Each row is one of 10 crystals that contain strontium. The columns give the maximum zone-centre phonon frequency without LO shift and elastic constant C33. These are calculated values (MACE-MPA-0, MACE).

| crystal | max. phonon at Γ, no LO shift (cm⁻¹) | C33 (GPa) |
|---|---|---|
| K5Sr2Sb3 (I4/mmm) | 130 | 21.0 |
| Sr2SnBiP2 (P4mm) | 318 | 47.3 |
| SrLi3AuSb2 (R3m) | 368 | 89.0 |
| SrLi4N2 (I4_1/amd) | 695 | 105.2 |
| Sr2AlO4 (I4/mmm) | 542 | 160.5 |
| SrGeN2 (P4/nmm) | 669 | 209.2 |
| Sr3HfRuO7 (I4mm) | 649 | 237.4 |
| Sr2TiZnO6 (P4/mmm) | 601 | 237.6 |
| Sr2NbSnO6 (P4/m) | 553 | 254.5 |
| SrTi2GeO6 (P4/mmm) | 733 | 299.7 |

The elastic constant C33 spans from 21.0 GPa for K5Sr2Sb3 to 299.7 GPa for SrTi2GeO6. Crystals with a higher elastic constant C33 tend to have a higher maximum zone-centre phonon frequency without LO shift as well. Not all crystals follow it. Sr2NbSnO6 has a higher elastic constant C33 than SrLi4N2, 254.5 GPa versus 105.2 GPa. Its maximum zone-centre phonon frequency without LO shift, however, is lower: 553 cm⁻¹ versus 695 cm⁻¹. Split the table into two groups. The 5 crystals that contain oxygen have a mean elastic constant C33 of 237.9 GPa. The rest have a mean of 94.3 GPa. Whether all of these crystals can be made is not clear from these calculations. Some of them exist only on paper.